Calculated mean nearest-neighbour distance and surface energy for films with (100) faces

For 9 films with (100) faces, the table gives the mean nearest-neighbour distance and surface energy as calculated in UPET at the PET-OMat-S level.

| crystal | crystal structure | film | mean nearest-neighbour distance (Å) | surface energy (J/m²) |
|---|---|---|---|---|
| Al2CuAsSe2(100) | I-4m2 | 9.9 Å | 2.42 | 0.5 |
| MgZn(100) | Pmmn | 9.3 Å | 2.72 | 0.6 |
| Ni4BiAs3(100) | Imm2 | 7.3 Å | 2.37 | 0.7 |
| ZrGeO4(100) | I-4m2 | 7.7 Å | 1.87 | 0.7 |
| SiGeO4(100) | Cmmm | 12.1 Å | 1.78 | 1.0 |
| Fe3NiP2(100) | Pmn2_1 | 5.3 Å | 2.25 | 1.9 |
| ZrVNi4(100) | C2/m | 15.5 Å | 2.49 | 2.0 |
| HfTiN(100) | Pmn2_1 | 4.7 Å | 2.02 | 2.3 |
| TaW(100) | Cmmm | 11.2 Å | 2.73 | 3.3 |

In this table the surface energy and the mean nearest-neighbour distance show no clear relation. The surface energy is highest for TaW(100), at 3.3 J/m², and lowest for Al2CuAsSe2(100), at 0.5 J/m².